Results for crystals of space group P4/mmm, mean nearest-neighbour distance and Debye temperature

Calculated mean nearest-neighbour distance and Debye temperature are given for 10 crystals of space group P4/mmm. The calculations were done with PET-MAD-S 1.6 in UPET. The mean atomic mass was not calculated here. It is given by the chemical formula alone.

```
crystal,mean nearest-neighbour distance (Å),mean atomic mass (u),elastic Debye temperature (K)
Y2Sc5AlN8,2.1943,34,794.28
Al2CoRu,2.5259,53,614.22
TiAl6W,2.6776,49,543.02
ZnSnSeS,2.7617,74,271.97
TiTaAl2,2.8209,71,339.67
Zr2TiZn,2.9291,74,249.88
NaAgICl,2.9378,73,183.83
Sn2Pb2SeS3,2.9747,103,227.52
SnPbSe2,3.0559,121,199.76
CaSnTe2,3.1857,103,223.18
```

The Debye temperature ranges from 183.83 K for NaAgICl to 794.28 K for Y2Sc5AlN8. On the whole, the mean nearest-neighbour distance is smaller in crystals whose Debye temperature is higher. The trend is not without exceptions. CaSnTe2 is an exception. Its Debye temperature is higher than that of NaAgICl (223.18 K against 183.83 K). Yet its mean nearest-neighbour distance, 3.1857 Å, is larger than that of NaAgICl, 2.9378 Å. A mean Debye temperature of 572.80 K is obtained for the 4 crystals that contain aluminium. The remaining crystals give 226.02 K.